For 8 films that contain arsenic, the surface energy and mean nearest-neighbour distance were calculated in UPET with PET-OMAD-S, and the table collects the results.

| crystal | crystal structure | film | surface energy (J/m²) | mean nearest-neighbour distance (Å) |
|---|---|---|---|---|
| BAs(110) | zinc blende | 22.0 Å | 1.621 | 2.05 |
| PdPtAs4(100) | P-1 | 16.7 Å | 1.190 | 2.42 |
| Al2GaAs2P(010) | Imm2 | 6.0 Å | 0.848 | 2.39 |
| AlGa4As5(100) | Imm2 | 8.1 Å | 0.665 | 2.44 |
| GaAs(10-10) | wurtzite | 13.9 Å | 0.567 | 2.43 |
| GaInAsP(11-20) | R3m | 8.3 Å | 0.551 | 2.43 |
| Ga3Sb2As(100) | I-4m2 | 6.3 Å | 0.546 | 2.55 |
| Hg2AsI(11-20) | R3m | 4.4 Å | 0.074 | 2.59 |

As a tendency, crystals with a larger mean nearest-neighbour distance showed a lower surface energy. This did not hold for AlGa4As5(100) and GaInAsP(11-20). AlGa4As5(100) had a larger mean nearest-neighbour distance (2.44 Å, against 2.43 Å for GaInAsP(11-20)), and yet its surface energy was higher: 0.665 J/m² against 0.551 J/m².